**Crystals of the CsCl type that contain lithium: calculated Poisson's ratio, mean nearest-neighbour distance and heat capacity at 300 K**

Here we compare 8 crystals of the CsCl type that contain lithium in terms of their Poisson's ratio, mean nearest-neighbour distance and heat capacity at 300 K. The values were computed with PBEsol, using Quantum ESPRESSO.

| crystal | Poisson's ratio | mean nearest-neighbour distance (Å) | isobaric heat capacity at 300 K (J/(K·mol of atoms)) |
|---|---|---|---|
| LiPd | 0.324 | 2.5457 | 22 |
| LiMg | 0.234 | 2.9547 | 24 |
| LiAg | 0.365 | 2.6930 | 24 |
| LiPb | 0.324 | 3.0392 | 25 |
| LiHg | 0.285 | 2.8244 | 25 |
| LiTl | 0.260 | 2.9556 | 25 |
| SrLi | 0.255 | 3.6281 | 25 |
| BaLi | 0.222 | 3.7511 | 25 |

Of the crystals in the table, LiAg has the highest Poisson's ratio, at 0.365, and BaLi the lowest, at 0.222. There is a general tendency for the Poisson's ratio to be lower where the mean nearest-neighbour distance is larger. One exception is LiPb: its mean nearest-neighbour distance of 3.0392 Å is larger than that of LiMg (2.9547 Å), but its Poisson's ratio, 0.324, is higher than the 0.234 of LiMg.